### Films that contain aluminium: band gap and electron affinity

Table contents: band gap and electron affinity of 10 films that contain aluminium, from LDA calculations performed with SIESTA. Geometries were taken from a preceding PBEsol relaxation.

| crystal | crystal structure | film | band gap (eV) | electron affinity (eV) |
|---|---|---|---|---|
| Al2O3(11-20) | R3m | 6.0 Å | 4.0 | 3.1 |
| AlN(10-10) | wurtzite | 10.8 Å | 2.8 | 3.2 |
| TaAlO4(100) | C2/m | 5.8 Å | 4.2 | 3.7 |
| Ga3AlN4(010) | Cm | 6.3 Å | 2.1 | 4.0 |
| GaAlN2(110) | P4/mmm | 14.5 Å | 0.6 | 4.1 |
| AlGaPN(11-20) | R3m | 6.9 Å | 0.6 | 4.3 |
| AlGa4InAs6(010) | Cm | 18.2 Å | 0.8 | 4.3 |
| Al4SiO8(001) | C2/m | 14.8 Å | 2.5 | 4.4 |
| AlGa4P5(11-20) | R3m | 5.8 Å | 0.3 | 5.2 |
| Al5As4P(100) | I-4m2 | 6.0 Å | 0.2 | 5.2 |

The electron affinity averages 4.9 eV over the 3 entries that contain phosphorus and 3.8 eV over all other entries. Crystals with a larger band gap tend to have a smaller electron affinity. For Al4SiO8(001) and GaAlN2(110) the trend does not hold: Al4SiO8(001) has the larger band gap (2.5 eV, 0.6 eV for GaAlN2(110)), and its electron affinity of 4.4 eV is larger than the 4.1 eV of GaAlN2(110).